The following table gives formation energy and mean nearest-neighbour distance for 8 crystals of space group Cm that contain oxygen, as calculated by MACE at the MACE-MPA-0+D3(BJ) level. The column for mean atomic mass is computed from the formula alone.

| crystal | formation energy (eV/atom) | mean atomic mass (u) | mean nearest-neighbour distance (Å) |
|---|---|---|---|
| Mg2SiSnO6 | -2.4864 | 29.14 | 1.877 |
| ScGaO3 | -2.8435 | 32.54 | 1.949 |
| LuAl2GaO6 | -3.0569 | 39.47 | 1.832 |
| Hf2SiGeO8 | -2.8185 | 48.81 | 1.763 |
| LaScTa2O8 | -3.3582 | 56.15 | 1.991 |
| As4TeSe4O | -0.2082 | 75.92 | 2.454 |
| Sb4TeSe4O | -0.3893 | 94.65 | 2.644 |
| Bi4TeSe4O | -0.5089 | 129.54 | 2.739 |

Crystals with a larger mean nearest-neighbour distance tend to have a higher mean atomic mass. Mg2SiSnO6 and Hf2SiGeO8 do not follow this tendency. The mean nearest-neighbour distance of Mg2SiSnO6 is larger (1.877 Å vs. 1.763 Å), yet its mean atomic mass is lower than that of Hf2SiGeO8 (29.14 u vs. 48.81 u). Mean nearest-neighbour distance: maximum 2.739 Å for Bi4TeSe4O, minimum 1.763 Å for Hf2SiGeO8.